Minimum optical phonon frequency and elastic constant C11 for a set of crystals of space group I-4m2 that contain gallium

The minimum optical phonon frequency and elastic constant C11 given here for 10 crystals of space group I-4m2 that contain gallium were calculated, with PBEsol as the method and VASP as the code.

```
crystal      min. optical phonon at Γ (cm⁻¹)  C11 (GPa)
Ga3In2SbAs4                               32      102.9
Ga2InSb2As                                41       91.2
GaIn2As2P                                 55      111.5
Al3Ga2As4P                                60      139.0
AlGa4As4P                                 61      140.3
BaMgGa3                                   80       78.1
SrLiGaP2                                  83      139.3
Ga3AsN2                                   87      200.8
YGa2N3                                   120      270.5
NbGaO4                                   129      328.5
```

As a rule, the elastic constant C11 tends to be higher where the minimum optical phonon frequency is higher. Compare BaMgGa3 and GaIn2As2P: BaMgGa3 has a higher minimum optical phonon frequency, 80 cm⁻¹ against 55 cm⁻¹, and still its elastic constant C11 of 78.1 GPa is lower than the 111.5 GPa of GaIn2As2P.